### The band gap, electron affinity and ionisation energy of single layers

The following table holds the band gap, electron affinity and ionisation energy of 17 single layers. Each value was obtained from a PBE+SOC calculation in GPAW. Before these calculations, the structures were relaxed with PBEsol.

\begin{tabular}{lrrr}
\hline
crystal & band gap (eV) & electron affinity (eV) & ionisation energy (eV) \\
\hline
ZnCdF4 & 3.96 & 4.69 & 8.7 \\
CaHBr & 4.19 & 2.58 & 6.8 \\
CaHCl & 3.90 & 2.49 & 6.4 \\
Zr2SeS3 & 0.69 & 5.27 & 6.0 \\
MoS2 & 1.71 & 4.15 & 5.9 \\
Hf2SeS3 & 0.73 & 5.11 & 5.8 \\
HfSn2Se6 & 0.16 & 5.67 & 5.8 \\
VReS4 & 1.19 & 4.44 & 5.6 \\
HfSeS & 0.45 & 5.13 & 5.6 \\
SnO & 3.05 & 2.42 & 5.5 \\
Hf2Se3S & 0.36 & 5.02 & 5.4 \\
ZrSe2 & 0.22 & 5.12 & 5.3 \\
Zr2HfSe6 & 0.23 & 5.07 & 5.3 \\
MoSe2 & 1.45 & 3.75 & 5.2 \\
MgO & 2.98 & 1.95 & 4.9 \\
Hf2TeSe3 & 0.00 & 4.85 & 4.9 \\
MoTe2 & 1.04 & 3.69 & 4.7 \\
\hline
\end{tabular}

The electron affinity and the band gap broadly run in opposite directions. One exception is Zr2SeS3. Its electron affinity of 5.27 eV exceeds the 4.85 eV of Hf2TeSe3, but its band gap (0.69 eV) is larger than that of Hf2TeSe3 (0.00 eV). The 9 crystals that contain selenium have a mean electron affinity of 5.00 eV. The others average 3.30 eV.